Calculated density and mean nearest-neighbour distance of crystals of space group Amm2

Listed below are 11 crystals of space group Amm2 with their density and mean nearest-neighbour distance. These are calculated values, obtained with MACE-MPA-0 in MACE 0.3.16. The column for mean atomic mass requires no calculation, since it follows from the formula.

```
crystal        density (g/cm³)  mean atomic mass (u)  mean nearest-neighbour distance (Å)
Ca3LaTaAl3O12             5.19                 35.65                                2.013
Ti3MoCN3                  6.24                 36.70                                2.092
SrCa3Zn2N4                3.83                 39.46                                2.087
Cr2MoCN2                  7.55                 39.99                                2.058
NaLiTa2O6                 6.39                 48.78                                1.997
ZrHf2GeO8                 7.97                 54.07                                1.962
Ge7C                      5.35                 65.05                                2.238
Cu2AuSn                  11.12                110.69                                2.722
BaSrPt2Sb6                7.90                134.57                                2.856
TaNbW2Mo2                13.89                138.91                                2.738
MnFePdPt5                16.41                149.08                                2.760
```

The density ranges from 3.83 g/cm³ for SrCa3Zn2N4 to 16.41 g/cm³ for MnFePdPt5. The density and the mean atomic mass tend to rise together: crystals with a higher density mostly show a higher mean atomic mass.

This does not hold for Cr2MoCN2 and Ge7C. The density of Cr2MoCN2 is higher, at 7.55 g/cm³ against 5.35 g/cm³, but its mean atomic mass is lower, at 39.99 u against 65.05 u. One might expect Ge7C to be denser than Cr2MoCN2, since its atoms are heavier. They are, however, spread over more room (20.2 Å³ per atom against 8.8 Å³), and this accounts for its lower density. The 3 crystals that contain nitrogen have a mean density of 5.87 g/cm³, the others one of 9.28 g/cm³. The density is 7.97 g/cm³ for ZrHf2GeO8 and 7.90 g/cm³ for BaSrPt2Sb6, practically the same. The mean atomic mass, by contrast, is 54.07 u and 134.57 u respectively.